The table lists the density, formation energy, mean nearest-neighbour distance and density of states near the Fermi level of 12 crystals that contain niobium, which we calculate with revPBE in Quantum ESPRESSO 7.5. revPBE typically overestimates volumes a little, so the densities it yields are slightly low.

```
crystal     structure  density (g/cm³)  formation energy (eV/atom)  mean nearest-neighbour distance (Å)  DOS within 0.2 eV of the Fermi level (states/eV per atom)
NbAlC          P4/nmm             5.43                      -0.268                               2.0927                                                        0.5
NbAl             R-3m             5.67                      -0.107                               2.9021                                                        0.7
NbSiC          P4/nmm             6.07                      -0.089                               1.9707                                                        0.5
Ba2TiNbO6       Fm-3m             6.16                      -2.824                               2.2200                                                        0.2
TiNbCu2          Pmmm             7.45                       0.010                               2.7106                                                        1.0
Nb3AlPtMo3         R3             9.86                      -0.255                               2.6038                                                        1.2
HfNbC2         P4/mmm            10.23                      -0.792                               2.2814                                                        0.3
Hf2NbC2N         P3m1            11.22                      -1.037                               2.2646                                                        0.3
Nb3Os           Pm-3n            11.24                      -0.274                               2.6639                                                        0.7
Nb3Ir           Pm-3n            11.26                      -0.434                               2.6659                                                        0.7
NbWC           P4/nmm            12.01                      -0.380                               2.1120                                                        0.5
Nb3AlPtW3          R3            13.06                      -0.155                               2.6147                                                        1.2
```

The table places TiNbCu2 at the top in formation energy, with 0.010 eV/atom, and Ba2TiNbO6 at the bottom, with -2.824 eV/atom. A higher density of states near the Fermi level tends to go with a higher formation energy in this set. Nb3AlPtMo3 and NbSiC run against this tendency: Nb3AlPtMo3 has the higher density of states near the Fermi level of the two (1.2 states/eV per atom against 0.5 states/eV per atom), yet its formation energy, -0.255 eV/atom, is lower than that of NbSiC, -0.089 eV/atom.